**Values of mean nearest-neighbour distance and minimum optical phonon frequency in a set of crystals of space group Pm**

All entries in the table come from GFN1-xTB calculations in tblite and give the mean nearest-neighbour distance and minimum optical phonon frequency of 13 crystals of space group Pm.

| crystal | mean nearest-neighbour distance (Å) | min. optical phonon at Γ (cm⁻¹) |
|---|---|---|
| In10SbAsP8 | 2.590 | -30.3 |
| Si5Sn7 | 2.547 | -29.4 |
| TiMoS4 | 2.412 | 117.1 |
| Al7GaP8 | 2.404 | 83.2 |
| Al8As5P3 | 2.391 | 41.9 |
| Al4AsP3 | 2.391 | 68.4 |
| Ga7BAs8 | 2.364 | 44.5 |
| Ge12SnC3 | 2.217 | -66.8 |
| ScGa3In4N8 | 2.024 | 39.0 |
| Si5PbN8 | 1.781 | 70.3 |
| Si5GeN8 | 1.774 | 123.8 |
| Si5SnN8 | 1.766 | 94.1 |
| AlB7P2N6 | 1.603 | -39.4 |

The table shows no clear relation between minimum optical phonon frequency and mean nearest-neighbour distance. Values of minimum optical phonon frequency range from -66.8 cm⁻¹ for Ge12SnC3 to 123.8 cm⁻¹ for Si5GeN8. In this table, imaginary phonon frequencies are listed as negative values. Any negative entry therefore means that the structure is unstable in the given form.